## Comparing volume per atom and bulk modulus among crystals of space group P4/mmm

The table below lists the calculated volume per atom and bulk modulus of 11 crystals of space group P4/mmm, obtained with PET-MAD-S 1.6 in UPET 0.3.1.

```
crystal     volume per atom (Å³)  bulk modulus (GPa)
HfNbCN                      11.5               249.2
IrWO6                       13.4               223.5
ScBN2                        9.4               211.2
TiCuRu2                     13.7               191.4
TiAl                        16.1               113.7
SrAlS2F                     17.7                88.5
Mg2AgAu                     17.6                77.9
CaGe3Se2S2                  22.4                63.2
GeSnSeS                     23.7                54.2
MgSnTeSe                    26.9                48.7
Cs2AgAsBr6                  33.1                23.9
```

Looking down the table, the crystals with a larger volume per atom mostly show a lower bulk modulus. Still, there are departures from the trend, such as HfNbCN and ScBN2. Here HfNbCN has the larger volume per atom, at 11.5 Å³ against 9.4 Å³, while its bulk modulus is higher, at 249.2 GPa against 211.2 GPa.